Below are 6 point defects in crystals that contain oxygen with their maximum atomic spin moment, density of states near the Fermi level and defect formation energy. I computed every value in SIESTA 5.4.2 at the PBEsol level.

```json
[
  {"crystal": "TiFeO3", "crystal structure": "R-3", "defect": "Fe interstitial, cell of 41 atoms", "max. spin moment of an atom (μB)": 3.5, "DOS within 0.4 eV of the Fermi level (states/eV per atom)": 0.39, "defect formation energy (eV)": 2.423},
  {"crystal": "Hf2NbVO8", "crystal structure": "Cmm2", "defect": "Nb-on-Hf antisite (site 1 of 2), cell of 24 atoms", "max. spin moment of an atom (μB)": 1.9, "DOS within 0.4 eV of the Fermi level (states/eV per atom)": 0.35, "defect formation energy (eV)": 2.734},
  {"crystal": "VO2", "crystal structure": "P4_2/mnm", "defect": "V vacancy, cell of 23 atoms", "max. spin moment of an atom (μB)": 0.8, "DOS within 0.4 eV of the Fermi level (states/eV per atom)": 0.32, "defect formation energy (eV)": -2.784},
  {"crystal": "V2O3", "crystal structure": "R-3c", "defect": "O vacancy, cell of 39 atoms", "max. spin moment of an atom (μB)": 1.2, "DOS within 0.4 eV of the Fermi level (states/eV per atom)": 0.54, "defect formation energy (eV)": 5.619},
  {"crystal": "NbV3O8", "crystal structure": "Cmmm", "defect": "V vacancy (site 1 of 2), cell of 23 atoms", "max. spin moment of an atom (μB)": 1.1, "DOS within 0.4 eV of the Fermi level (states/eV per atom)": 0.34, "defect formation energy (eV)": 4.899},
  {"crystal": "LuScFe4O8", "crystal structure": "C2/m", "defect": "Lu interstitial, cell of 29 atoms", "max. spin moment of an atom (μB)": 3.7, "DOS within 0.4 eV of the Fermi level (states/eV per atom)": 0.41, "defect formation energy (eV)": -3.064}
]
```

On the whole, a higher density of states near the Fermi level goes with a larger maximum atomic spin moment in this table. The O vacancy in V2O3 has a higher density of states near the Fermi level than the Fe interstitial in TiFeO3 (0.54 states/eV per atom against 0.39 states/eV per atom), yet its maximum atomic spin moment is smaller (1.2 μB against 3.5 μB).

All defects I list are neutral. Their energies assume that atoms are exchanged with the pure elements.